The table lists 8 crystals of space group P1 that contain oxygen. For each one it gives the mean nearest-neighbour distance and lattice parameter b. All values were calculated with r2SCAN+D3(BJ)-ATM in the unnamed code.

| crystal | mean nearest-neighbour distance (Å) | b (Å) |
|---|---|---|
| GeO2 | 1.7378 | 7.4119 |
| SiGeO4 | 1.6450 | 7.1456 |
| TaNbO5 | 1.9218 | 7.1362 |
| Si3GeO8 | 1.6238 | 7.0440 |
| TiSi2GeN4O2 | 1.6981 | 5.4489 |
| Y2TaNbO8 | 2.0265 | 5.1839 |
| Zr3HfO8 | 2.0642 | 5.0784 |
| ZrHf3O8 | 2.0600 | 5.0598 |

As a rule, a larger lattice parameter b comes with a smaller mean nearest-neighbour distance. There may be exceptions. Compare GeO2 (lattice parameter b 7.4119 Å, mean nearest-neighbour distance 1.7378 Å) with Si3GeO8 (lattice parameter b 7.0440 Å, mean nearest-neighbour distance 1.6238 Å). GeO2 has the larger lattice parameter b, yet the larger mean nearest-neighbour distance. Of all crystals in the table, Zr3HfO8 has the largest mean nearest-neighbour distance (2.0642 Å). Si3GeO8 has the smallest mean nearest-neighbour distance (1.6238 Å).